### Tabulated maximum atomic spin moments of crystals that contain aluminium

Calculations with PBEsol, carried out in FLEUR MaX-R8.1, provide the maximum atomic spin moments of the 18 crystals that contain aluminium listed below. Unlike the other columns, the mean atomic mass derives from the chemical formula alone.

```
crystal	mean atomic mass (u)	max. spin moment of an atom (μB)
Al2CoPt (P2_1)	77.0	0.4
Al6Co2Ni2CuPt (Pmm2)	54.6	0.5
AlInCoNi (I4/mmm)	64.9	0.6
Li3Al2NiO6 (C2/m)	19.1	0.7
Li3TiAl2O6 (C2/m)	18.2	0.8
AlGaFe4B4 (Cmmm)	36.3	1.2
TmAl3 (Cu3Au type)	62.5	1.3
AlCoCu4Ag2 (Pmm2)	69.5	1.5
AlFe (P2_13)	41.4	1.7
MnAlFe2 (Heusler)	48.4	2.1
AlFe7 (I4/mmm)	52.2	2.3
LaAlFe2O6 (R32)	37.4	2.5
Al2FeCo3 (P-3m1)	47.8	2.7
AlCo2O4 (spinel)	29.8	2.8
MnAlIn2O6 (P-6m2)	40.8	3.2
LaEuAl6Ru4 (P6/mmm)	71.4	6.6
SrEuAl6Ru4 (P6/mmm)	67.1	6.6
GdMn2AlAs (I4mm)	73.8	6.9
```

No clear relation between maximum atomic spin moment and mean atomic mass is apparent in this table. The 3 crystals that contain nickel have a mean maximum atomic spin moment of 0.6 μB, compared with 2.8 μB for the remaining crystals. These results do not indicate whether each crystal can actually be made, and some of the crystals exist only on paper.